The table below lists surface energy and mean nearest-neighbour distance for 21 films that contain nickel, all calculated at the MEAM level with LAMMPS.

| crystal | crystal structure | film | surface energy (J/m²) | mean nearest-neighbour distance (Å) |
|---|---|---|---|---|
| Fe4Ni(100) | C2/m | 11.6 Å | 2.30 | 2.4445 |
| FeNi(010) | P4/mmm | 5.4 Å | 2.14 | 2.4774 |
| NiPt(11-20) | R-3m | 8.1 Å | 2.10 | 2.5326 |
| Fe2CoNi(100) | I4/mmm | 3.6 Å | 2.10 | 2.3957 |
| AlNi3(311) | Cu3Au type | 6.4 Å | 2.08 | 2.4595 |
| Ni4W(001) | I4/m | 7.1 Å | 2.07 | 2.4614 |
| CoNi(11-20) | R-3m | 7.3 Å | 2.02 | 2.4250 |
| TiAlNi2(110) | Heusler | 6.2 Å | 2.01 | 2.4859 |
| MnNi3(311) | Cu3Au type | 5.3 Å | 1.93 | 2.4493 |
| Ni5Pt(100) | Cmmm | 3.6 Å | 1.93 | 2.4595 |
| CrNi3(100) | I4/mmm | 6.9 Å | 1.92 | 2.4176 |
| Ni3Pd(010) | P2_1/m | 3.6 Å | 1.85 | 2.4706 |
| Ni3Pd2(100) | C2/m | 7.4 Å | 1.75 | 2.5550 |
| Ni2Cu(11-20) | CdI2 type | 3.8 Å | 1.73 | 2.4190 |
| CoNi2(100) | C2/m | 6.0 Å | 1.70 | 2.4592 |
| AlNi(110) | CsCl type | 10.2 Å | 1.65 | 2.4903 |
| Ni2Pt(001) | P2/m | 6.3 Å | 1.60 | 2.5065 |
| MnCoNi2(110) | Pmmm | 8.3 Å | 1.59 | 2.4645 |
| Al2CoNi(100) | P2_1 | 9.1 Å | 1.53 | 2.3749 |
| Ni2Cu5(100) | C2/m | 8.2 Å | 1.42 | 2.4735 |
| NiCu3(110) | Pmmm | 4.2 Å | 1.23 | 2.4483 |

In this table, surface energy and mean nearest-neighbour distance show no clear relation to each other.